**The change in volume per atom and distance to the site's neighbours of point defects in crystals that contain oxygen**

Calculations with SevenNet-0 in SevenNet 0.13.0 have given us the change in volume per atom and distance to the site's neighbours of 12 point defects in crystals that contain oxygen, which are set out in the table below.

\begin{tabular}{lrrrr}
\hline
crystal & crystal structure & defect & change in volume (\%) & mean distance to neighbours (Å) \\
\hline
Sr3HfTi2O9 & Cmmm & Bi-doped, cell of 30 atoms & 5.92 & 2.211 \\
RuO2 & Pa-3 & Cl-doped, cell of 24 atoms & 4.25 & 2.236 \\
CoPtO2 & R-3m & Cl-doped, cell of 28 atoms & 2.10 & 2.232 \\
BaZrO3 & Cmmm & 16.7\% N, +0.8\% biaxial strain in the (110) plane & 0.97 & 2.172 \\
GeSn3O8 & Immm & Sb-doped, cell of 24 atoms & 0.80 & 2.055 \\
BaGeB2O6 & R-3 & N-doped, cell of 40 atoms & 0.58 & 1.419 \\
TiVO3 & R3c & Mn-doped, cell of 40 atoms & 0.42 & 2.195 \\
TaNb3O8 & Cmmm & N-doped, cell of 24 atoms & 0.40 & 1.989 \\
LaYNb2O8 & C2 & 10\% Zr & 0.18 & 2.032 \\
K2ZrWO6 & P4/mmm & 8.33\% N & 0.06 & 1.978 \\
MnN2O6 & Pa-3 & Fe-doped, cell of 36 atoms & -0.38 & 2.179 \\
Bi2SeO2 & I4/mmm & Ti-doped, cell of 25 atoms & -1.88 & 1.948 \\
\hline
\end{tabular}

Looking across the table, the change in volume per atom and the distance to the site's neighbours mostly move together, so that a larger change in volume per atom usually comes with a larger distance to the site's neighbours. This tendency does not hold everywhere. N-doped BaGeB2O6 has a larger change in volume per atom than Fe-doped MnN2O6 (0.58 % against -0.38 %), yet its distance to the site's neighbours of 1.419 Å is smaller than the 2.179 Å of Fe-doped MnN2O6. Of all the entries, Cl-doped RuO2 shows the largest distance to the site's neighbours, namely 2.236 Å, and N-doped BaGeB2O6 the smallest, namely 1.419 Å.